**Minimum direct gap, electron affinity and ionisation energy in films with (11-20) faces**

The table below lists the minimum direct gap, electron affinity and ionisation energy of 9 films with (11-20) faces, all calculated with r2SCAN+D3(BJ)-ATM in the unnamed code. The atomic positions and cell shapes were optimized in advance with another method, PBE.

| crystal | crystal structure | film | minimum direct gap (eV) | electron affinity (eV) | ionisation energy (eV) |
|---|---|---|---|---|---|
| MgZn3Se2S2(11-20) | P3m1 | 4.0 Å | 3.34 | 3.068 | 6.411 |
| Ge3Sn(11-20) | R3m | 8.5 Å, H-capped | 0.98 | 3.748 | 4.650 |
| Zn2Hg3Te3Se2(11-20) | R3m | 8.9 Å | 1.17 | 4.286 | 5.459 |
| ZnHg2SeS2(11-20) | P3m1 | 6.2 Å | 1.43 | 4.484 | 5.912 |
| AlIn4Sb3N2(11-20) | R3m | 6.2 Å | 0.44 | 4.610 | 4.756 |
| AlInAs2(11-20) | R3m | 6.3 Å | 0.84 | 4.675 | 5.399 |
| Ga5As4P(11-20) | R3m | 6.0 Å | 0.88 | 4.730 | 5.329 |
| Al2Ga3AsP4(11-20) | R3m | 5.9 Å | 0.76 | 4.967 | 5.712 |
| CsKPtBr3Cl3(11-20) | R3m | 15.0 Å | 1.93 | 5.048 | 6.974 |

The ionisation energy ranges from 4.650 eV for Ge3Sn(11-20) to 6.974 eV for CsKPtBr3Cl3(11-20). Crystals with a higher ionisation energy tend to have a larger minimum direct gap as well, although the relation is not strict. Not every pair follows this rule. With 5.712 eV against 4.650 eV, Al2Ga3AsP4(11-20) has a higher ionisation energy than Ge3Sn(11-20), but its minimum direct gap is smaller: 0.76 eV compared with 0.98 eV.